Mean nearest-neighbour distance, density and band gap across a set of crystals of three elements

This table collects calculated values for 7 crystals of three elements. The properties shown are mean nearest-neighbour distance, density and band gap, and every value comes from vdW-DF-cx calculations in SIESTA.

```
crystal         structure  mean nearest-neighbour distance (Å)  density (g/cm³)  band gap (eV)
H4NF               P6_3mc                                 1.16            1.021          6.365
TiGeO3   cubic perovskite                                 2.09            4.872          1.977
In3SbP2             I-4m2                                 2.64            5.021          0.000
AlInO3                R32                                 1.99            5.818          2.240
Zr3CN2               C2/m                                 2.29            7.080          0.000
NiPtSi2            Pmn2_1                                 2.36            9.372          0.000
NiRhMo6              Pm-3                                 2.50           10.402          0.000
```

Of all the crystals in the table, In3SbP2 has the largest mean nearest-neighbour distance, at 2.64 Å, and H4NF has the smallest mean nearest-neighbour distance, at 1.16 Å. There is a tendency in the table: where the mean nearest-neighbour distance is larger, the band gap is usually smaller. It is a tendency, not a strict law, so some crystals may not follow it.